## Minimum direct gaps for a set of crystals that contain silicon

The table below lists the minimum direct gaps of 17 crystals that contain silicon, calculated with r2SCAN+D3(BJ) in VASP. The crystal structures used in these calculations had previously been relaxed with PBEsol. The mean atomic mass listed in the table is not a result of the calculations but follows directly from the chemical formula.

| crystal | structure | mean atomic mass (u) | minimum direct gap (eV) |
|---|---|---|---|
| SiO2 | P2_13 | 20 | 6.3 |
| SiO2 | P4_12_12 | 20 | 6.2 |
| SiC | P3m1 | 20 | 3.3 |
| Si3GeO8 | Immm | 24 | 4.7 |
| SiGeO4 | Pmn2_1 | 27 | 3.7 |
| SiGeO4 | C2/m | 27 | 3.7 |
| Si2GeSnO8 | Imm2 | 31 | 3.4 |
| Ge2SiN4 | P2_1/m | 33 | 3.5 |
| SiGe5N8 | I-4 | 36 | 2.9 |
| In2Si2O7 | C2/m | 36 | 3.6 |
| HgSiH2O4 | Pm | 37 | 1.6 |
| SiSeS | P1 | 46 | 3.0 |
| Si2PbC3 | P3m1 | 50 | 1.4 |
| Si3As4 | P31c | 55 | 0.5 |
| SiGeSn | C2/m | 73 | 0.5 |
| CaCu2SiTe4 | I-42m | 88 | 1.6 |
| Cu2HgSiTe4 | I-42m | 108 | 0.3 |

The largest minimum direct gap in the table belongs to SiO2 (P2_13), at 6.3 eV, while the smallest is that of Cu2HgSiTe4, at 0.3 eV. On the whole, the mean atomic mass is lower where the minimum direct gap is larger.

The tendency does not hold for SiGeO4 (Pmn2_1) and SiC. The minimum direct gap is 3.7 eV for SiGeO4 (Pmn2_1) and 3.3 eV for SiC, but the mean atomic mass of SiGeO4 (Pmn2_1), 27 u, is higher than the 20 u of SiC. The same irregularity appears for In2Si2O7 relative to Si2GeSnO8. Here In2Si2O7 has the larger minimum direct gap of the two, with 3.6 eV against 3.4 eV, and yet its mean atomic mass is higher, amounting to 36 u as against 31 u for Si2GeSnO8. Averaged over the 8 crystals that contain oxygen, the minimum direct gap is 4.2 eV. For the others, the mean is 1.9 eV.